Computed minimum direct gaps, crystals that contain zirconium

The table lists the minimum direct gaps of 9 crystals that contain zirconium, calculated with HSE06@PBE in GPAW. All crystal structures had first been relaxed with PBE. Only the mean atomic mass is taken from the formula. The calculations do not supply it.

| crystal | minimum direct gap (eV) | mean atomic mass (u) |
|---|---|---|
| ZrGeO4 (I4_1/a) | 5.91 | 38 |
| Li2ZrWO6 (R3) | 5.02 | 38 |
| ZrHfGe2O8 (P2) | 5.17 | 45 |
| Zr2N2O (P1) | 3.28 | 45 |
| BaSrZr2O6 (Imm2) | 5.38 | 50 |
| Ba3ZrSn2O9 (Cmmm) | 3.72 | 59 |
| ZrSnPb2O6 (Pmm2) | 3.43 | 72 |
| ZrHfSe4 (Pc) | 1.92 | 98 |
| Zr2Rh2BiSb (R3m) | 1.93 | 120 |

Where the minimum direct gap is larger, the mean atomic mass tends to be lower. Compare BaSrZr2O6 and Li2ZrWO6: BaSrZr2O6 has the larger minimum direct gap (5.38 eV, 5.02 eV), but the higher mean atomic mass (50 u, 38 u). ZrGeO4 has the largest minimum direct gap in the table, 5.91 eV. ZrHfSe4 has the smallest minimum direct gap, 1.92 eV.